### Effective electron mass and band gap for a set of crystals that contain titanium

For 7 crystals that contain titanium, the table gives the effective electron mass and band gap. These are calculated values, obtained with PBEsol in CP2K 2026.2. Structures were relaxed with r2SCAN first, and the properties were then calculated on those fixed structures with a different method. Keep in mind that the mean atomic mass is simply worked out from the formula and is not an output of the calculations.

\begin{tabular}{lrrr}
\hline
crystal & mean atomic mass (u) & electron mass (mₑ) & band gap (eV) \\
\hline
Ti2SiGeO8 (Imm2) & 27.04 & 1.185 & 1.394 \\
SrCaTi2O6 (I-42m) & 31.94 & 0.780 & 2.152 \\
TiAl2PbO6 (I-42m) & 40.50 & 1.411 & 0.752 \\
Sr2TiSnO6 (P4/mmm) & 43.78 & 0.628 & 1.850 \\
Ba2TiSnO6 (P4mm) & 53.72 & 0.493 & 2.446 \\
BaSrHfTiO6 (P4/mmm) & 54.73 & 0.638 & 1.786 \\
HfTiPb3O7 (I4mm) & 80.00 & 0.757 & 1.257 \\
\hline
\end{tabular}

As a rough rule in this set, the larger the band gap, the smaller the effective electron mass, with some pairs breaking the pattern. SrCaTi2O6 runs against this trend. Its band gap is larger than that of BaSrHfTiO6 (2.152 eV against 1.786 eV), yet its effective electron mass is larger (0.780 mₑ against 0.638 mₑ). The band gaps here come from PBEsol, which usually underestimates them relative to experiment.